### Results table: lattice parameter b, bulk modulus and lattice parameter c of crystals of space group Pmmm that contain sulfur

The table below lists the lattice parameter b, bulk modulus and lattice parameter c of 6 crystals of space group Pmmm that contain sulfur, calculated with LDA in CP2K.

| crystal | b (Å) | bulk modulus (GPa) | c (Å) |
|---|---|---|---|
| Cd4TeSe2S | 5.6789 | 74 | 8.04 |
| Sn4TeSe2S | 5.9742 | 58 | 8.35 |
| Sn3PbTeSe2S | 5.9910 | 58 | 8.40 |
| Sn2Pb2TeSe2S | 6.0285 | 58 | 8.46 |
| SnPb3TeSe2S | 6.0429 | 58 | 8.49 |
| Pb4TeSe2S | 6.0817 | 58 | 8.53 |

Lattice parameter c ranges from 8.04 Å for Cd4TeSe2S up to 8.53 Å for Pb4TeSe2S. Lattice parameter b and lattice parameter c put the crystals in an identical order, with no exceptions.